## Density of states near the Fermi level and Fermi velocity of crystals that contain aluminium

GPAW 26.7.0 calculations at the PBE+D3(BJ) level gave the density of states near the Fermi level and Fermi velocity of the 6 crystals that contain aluminium listed here. Structure relaxation was done separately, with PBE. Mean atomic mass comes from the formula, not from the calculations.

| crystal | mean atomic mass (u) | DOS within 0.2 eV of the Fermi level (states/eV per atom) | mean Fermi velocity (×10⁵ m/s) |
|---|---|---|---|
| Al3Ag (Cu3Au type) | 47 | 0.3 | 12.9 |
| LiAl3 (Cu3Au type) | 22 | 0.3 | 12.0 |
| Al2Cu (antifluorite) | 39 | 0.3 | 11.5 |
| Al2Cu (P4/mmm) | 39 | 0.3 | 10.6 |
| AlBSbP (Pmm2) | 48 | 0.3 | 5.8 |
| AlGaAsN (R3m) | 46 | 0.2 | 4.8 |

Crystals with a higher density of states near the Fermi level mostly have a higher Fermi velocity. Al3Ag has the highest Fermi velocity in the table (12.9 ×10⁵ m/s), and AlGaAsN has the lowest (4.8 ×10⁵ m/s).